**Computed minimum direct gaps for crystals that contain silicon**

The following table gives minimum direct gaps for 9 crystals that contain silicon. The values were obtained from rSCAN calculations performed with Quantum ESPRESSO. The crystal structures had been relaxed beforehand with PBEsol. The values of mean atomic mass derive from the composition, not from the calculations.

<table>
<tr><th>crystal</th><th>structure</th><th>minimum direct gap (eV)</th><th>mean atomic mass (u)</th></tr>
<tr><td>SiO2</td><td>I-42d</td><td>6.34</td><td>20.03</td></tr>
<tr><td>SiO2</td><td>P3_121</td><td>6.63</td><td>20.03</td></tr>
<tr><td>TiSiC2</td><td>P6_3mc</td><td>1.29</td><td>24.99</td></tr>
<tr><td>SiO2</td><td>fluorite</td><td>2.60</td><td>20.03</td></tr>
<tr><td>SiO2</td><td>P3_221</td><td>6.63</td><td>20.03</td></tr>
<tr><td>CaSi6N8</td><td>Imm2</td><td>4.07</td><td>21.38</td></tr>
<tr><td>ZrTiSi2O8</td><td>Pm</td><td>4.89</td><td>26.94</td></tr>
<tr><td>SiC</td><td>zinc blende</td><td>5.07</td><td>20.05</td></tr>
<tr><td>MoSi2</td><td>P6_222</td><td>0.67</td><td>50.71</td></tr>
</table>

The table shows minimum direct gap and mean atomic mass moving in opposite directions: where the minimum direct gap is larger, the mean atomic mass is mostly lower. The tendency does not hold for SiC and SiO2 (fluorite). Although SiC has a larger minimum direct gap (5.07 eV, against 2.60 eV for SiO2 (fluorite)), its mean atomic mass of 20.05 u is higher than the 20.03 u of SiO2 (fluorite). Averaged over the 5 crystals that contain oxygen, the minimum direct gap is 5.42 eV. For the remaining crystals the mean is 2.78 eV.